In the table that follows, 7 crystals of space group P31m that contain tellurium are listed together with their lattice parameter c, mean nearest-neighbour distance and elastic constant C44. These values were not measured but calculated, with PET-OMAD-S in UPET 0.3.1.

| crystal | c (Å) | mean nearest-neighbour distance (Å) | C44 (GPa) |
|---|---|---|---|
| Zn6Te2SeS3 | 6.5727 | 2.3863 | 21.94 |
| Zn3Hg3TeSe2S3 | 6.7459 | 2.4213 | 16.08 |
| Be5CdTe6 | 6.6946 | 2.4577 | 25.57 |
| Mg6Te2SeS3 | 6.8156 | 2.5154 | 10.40 |
| Cd6TeSe2S3 | 6.9735 | 2.5680 | 12.55 |
| Mg5ZnTe6 | 7.3627 | 2.7224 | 10.90 |
| ZnHg5Te6 | 7.4707 | 2.7426 | 11.74 |

Among the crystals of the table, ZnHg5Te6 had the largest mean nearest-neighbour distance, at 2.7426 Å, and Zn6Te2SeS3 the smallest, at 2.3863 Å. The mean nearest-neighbour distance and the lattice parameter c went largely together: a larger mean nearest-neighbour distance usually came with a larger lattice parameter c. One exception was Be5CdTe6: its mean nearest-neighbour distance was larger than that of Zn3Hg3TeSe2S3 (2.4577 Å against 2.4213 Å), yet its lattice parameter c, 6.6946 Å, was smaller than the 6.7459 Å of Zn3Hg3TeSe2S3.

These calculations said nothing about whether all the crystals could actually be made, and several existed only on paper.